**Calculated density, volume per atom and formation energy of crystals that contain tantalum**

We calculated the density, volume per atom and formation energy of 9 crystals that contain tantalum. The method was PBE, and the program was SIESTA 5.4.2. The results are in the table.

```
crystal              density (g/cm³)  volume per atom (Å³)  formation energy (eV/atom)
Sr2TiTaO6 (Fm-3m)              6.459                 12.86                      -3.196
K2TaNbO6 (P4/mmm)              5.689                 13.08                      -2.658
LiTa2CuO6 (R32)                7.878                 11.14                      -2.389
LiTaS2 (P6_3/mmc)              5.535                 18.90                      -1.118
Ta2NbCN2 (Imm2)               11.607                 11.80                      -1.042
Ti2TaNbRu4 (P4/mmm)           10.458                 15.36                      -0.530
Ta2SiS (Amm2)                 10.458                 16.75                      -0.209
TaSi5C6 (P3m1)                 4.826                 11.28                      -0.115
TaCo3CuW (R3m)                13.299                 12.59                       0.027
```

The volume per atom ranged from 11.14 Å³ for LiTa2CuO6 to 18.90 Å³ for LiTaS2. Density and volume per atom showed no clear relation in this table. The rule is simple. Take the mean atomic mass in u. Divide it by the volume per atom in Å³. Multiply by 1.6605 to get the density in g/cm³.

Volumes from PBE are usually slightly above measured ones, which makes densities slightly low. The results did not tell us which crystals can be made. Some of them exist only on paper.